## Band gaps across a set of crystals of space group P-3m1

These 6 crystals of space group P-3m1 are listed with their band gaps, which we calculated with LDA (VWN) in FLEUR. We used structures already relaxed with PBE+D3(BJ) and did not relax them again. The mean atomic mass column comes from the formula alone, not from the calculations. LDA (VWN) tends to give band gaps that are smaller than measured.

| crystal | band gap (eV) | mean atomic mass (u) |
|---|---|---|
| ZrSnS4 | 0.60 | 56.36 |
| WSeS | 0.64 | 98.29 |
| Pt2SnTe6 | 0.00 | 141.61 |
| Sn2SeS3 | 0.84 | 68.76 |
| ReSeS | 0.00 | 99.08 |
| Hg2Sb2Te5 | 0.00 | 142.52 |

On the whole, the crystals with a larger band gap are the ones with a lower mean atomic mass. Compare WSeS and ZrSnS4. The band gap of WSeS is larger (0.64 eV against 0.60 eV), but its mean atomic mass is higher (98.29 u against 56.36 u).